We tabulate the change in volume per atom, maximum atomic spin moment, maximum gap near the Fermi level and distance to the site's neighbours for 10 point defects in crystals that contain antimony. Every entry was calculated. The method is r2SCAN+D3(BJ), and the program is the unnamed code.

| crystal | crystal structure | defect | change in volume (%) | max. spin moment of an atom (μB) | max. gap near the Fermi level (eV) | mean distance to neighbours (Å) |
|---|---|---|---|---|---|---|
| GaSb | zinc blende | Zr-doped, cell of 32 atoms | 1.83 | 0.540 | 0.5 | 2.8030 |
| K2TaSbO6 | Fm-3m | N-doped, cell of 40 atoms | 0.65 | 0.592 | 2.4 | 2.0018 |
| Sb2S3 | Pnma | Ge-doped, cell of 40 atoms | -0.24 | 0.216 | 0.8 | 2.2982 |
| Sb2TeSe2 | R3m | Ti-doped, cell of 35 atoms | -0.52 | 0.892 | 0.3 | 2.7578 |
| Sb2Te3 | R-3m | Cr-doped, cell of 35 atoms | -1.36 | 3.305 | 0.2 | 2.8086 |
| Mg2InSbN4 | Pmn2_1 | Ge-doped, cell of 32 atoms | -1.49 | 0.286 | 1.6 | 1.8703 |
| SbI3Cl8 | P-1 | O-doped, cell of 36 atoms | -1.56 | 0.409 | 0.8 | 1.8286 |
| Sb2Te2Se | R-3m | Mn-doped, cell of 35 atoms | -1.59 | 4.352 | 0.4 | 2.8081 |
| Bi3SbTe3Se3 | Cm | Ti-doped, cell of 30 atoms | -1.80 | 0.838 | 0.4 | 2.7844 |
| Sb2AsS2 | C2/m | Mn-doped, cell of 30 atoms | -2.25 | 4.081 | 0.3 | 2.5135 |

Crystals with a larger maximum atomic spin moment mostly have a smaller maximum gap near the Fermi level. This is a tendency, not a strict rule. Compare N-doped K2TaSbO6 with Ge-doped Sb2S3. The maximum atomic spin moment is larger for N-doped K2TaSbO6, at 0.592 μB against 0.216 μB. The maximum gap near the Fermi level of N-doped K2TaSbO6, 2.4 eV, is nevertheless larger than that of Ge-doped Sb2S3, 0.8 eV.

Another exception follows from Mn-doped Sb2Te2Se and Ti-doped Sb2TeSe2. For Mn-doped Sb2Te2Se, the maximum atomic spin moment is 4.352 μB. For Ti-doped Sb2TeSe2, it is 0.892 μB. So Mn-doped Sb2Te2Se has the larger maximum atomic spin moment. The maximum gap near the Fermi level of Mn-doped Sb2Te2Se, however, is larger: 0.4 eV against 0.3 eV. Mn-doped Sb2Te2Se has the largest maximum atomic spin moment in the table, at 4.352 μB. Ge-doped Sb2S3 has the smallest, at 0.216 μB.